Using MACE-MPA-0 in MACE, we computed the density and elastic constant C33 of 8 crystals of space group R3m. The table summarizes what came out.

| crystal | density (g/cm³) | C33 (GPa) |
|---|---|---|
| NiCuAgSn | 9.26 | 114 |
| ZrHfNO | 10.08 | 342 |
| Bi5Sb3 | 8.27 | 32 |
| AlSbP2 | 3.35 | 32 |
| Hf2Ta3V2C7 | 11.78 | 555 |
| LuTlSeS | 7.53 | 78 |
| Li2AlAuAs2 | 5.70 | 80 |
| Cu3AgPd2Sn2 | 9.69 | 165 |

The table shows a positive tendency between density and elastic constant C33. A higher density mostly comes with a higher elastic constant C33. Bi5Sb3 and Li2AlAuAs2 go against this tendency. The density of Bi5Sb3 (8.27 g/cm³) is higher than that of Li2AlAuAs2 (5.70 g/cm³), yet its elastic constant C33 (32 GPa) is lower than the elastic constant C33 of Li2AlAuAs2 (80 GPa). The highest density in the table belongs to Hf2Ta3V2C7, and the lowest density belongs to AlSbP2.